For 9 crystals of three elements, the table gives the formation energy, density and mean nearest-neighbour distance that SIESTA yields at the PBE level.

```
crystal	formation energy (eV/atom)	density (g/cm³)	mean nearest-neighbour distance (Å)
Ta3W4Mo (Pm)	0.093	16.6	2.65
GaSb3As4 (R3m)	0.043	4.4	2.67
Ni4Si3Ge (Cmc2_1)	-0.423	6.5	2.31
CdSnS2 (R-3m)	-0.510	5.3	2.82
Zn4Se3S (Cm)	-0.686	4.7	2.44
NbSe2F (Amm2)	-1.202	4.1	2.25
Ta5NbN6 (P-6)	-1.369	12.9	2.09
ScMnO3 (R-3c)	-2.573	4.6	2.00
NaLuO2 (I4_1/amd)	-2.823	7.2	2.26
```

The mean nearest-neighbour distance ranges from 2.00 Å for ScMnO3 to 2.82 Å for CdSnS2. Crystals with a higher formation energy mostly have a larger mean nearest-neighbour distance as well. One exception involves Ta3W4Mo and CdSnS2. The formation energy of Ta3W4Mo is higher (0.093 eV/atom against −0.510 eV/atom), but its mean nearest-neighbour distance is smaller (2.65 Å against 2.82 Å).

PBE usually gives volumes slightly larger than measured, and so densities slightly too low.